For this exercise, the band gaps of 6 crystals of space group P6_3/mmc were calculated with G0W0@HSE06, using VASP, and collected in the table below. We took the crystal structures as previously relaxed with r2SCAN. We obtained the mean atomic mass from the formula of each crystal, not from the calculations.

\begin{tabular}{lrr}
\hline
crystal & mean atomic mass (u) & band gap (eV) \\
\hline
MgMoN2 & 37.07 & 1.40 \\
ScAl3C3 & 23.13 & 0.88 \\
ScIn3C3 & 60.78 & 1.02 \\
ScGa3C3 & 41.45 & 1.16 \\
LiNbO2 & 32.96 & 2.70 \\
MgWN2 & 59.04 & 1.77 \\
\hline
\end{tabular}

In this table, the mean atomic mass and the band gap showed no clear relation to each other. With only one element exchanged for its heavier group partner at each step, the band gap did not move consistently: ScAl3C3 0.88 eV, ScGa3C3 1.16 eV, ScIn3C3 1.02 eV. At one end of the range stood LiNbO2, with a band gap of 2.70 eV, the largest band gap in the table. At the other end stood ScAl3C3, with 0.88 eV.